## Crystals that contain carbon: density and volume per atom

Calculations with MACE-MPA-0 in MACE 0.3.16 gave the density and volume per atom shown here for 16 crystals that contain carbon. The mean atomic mass follows directly from the formula of each crystal and is not a result of the calculations.

```
crystal      structure  mean atomic mass (u)  density (g/cm³)  volume per atom (Å³)
Nb5CN4           P-6m2                    53            7.985                  11.1
TaSi3C4          P-43m                    39            5.686                  11.4
SiGeCO6             P2                    23            3.079                  12.5
Hf2Ti3CN4          R3m                    57            8.917                  10.6
Hf3V3Al6C10      P-3m1                    44            6.593                  11.1
NbV2C3           P-3m1                    38            6.510                   9.8
TiWC               R3m                    81           10.657                  12.7
SnC7                Cm                    25            3.929                  10.7
Li2CO3            C2/m                    12            2.148                   9.5
Hf3C2             R-3m                   112           12.354                  15.0
Ti3Nb3C4         P-3m1                    47            5.981                  13.1
Si3Sn2Pb2C3        R3m                    77            6.224                  20.6
NbSiSnC           P3m1                    63            6.127                  17.1
Zr2CN             R-3m                    52            6.870                  12.6
Cs2PtC2          P-3m1                    97            5.355                  30.1
BaCO3              R3m                    39            4.066                  16.1
```

- The volume per atom is largest for Cs2PtC2 (30.1 Å³) and smallest for Li2CO3 (9.5 Å³).
- Where the volume per atom is larger, the mean atomic mass is mostly higher as well.
- Against the trend, BaCO3, although its volume per atom (16.1 Å³) is larger than that of Hf2Ti3CN4 (10.6 Å³), has a mean atomic mass of 39 u, which is lower than the 57 u of Hf2Ti3CN4.
- For SiGeCO6 and TiWC, the volume per atom is 12.5 Å³ and 12.7 Å³ respectively, nearly the same, whereas the mean atomic mass is 23 u and 81 u.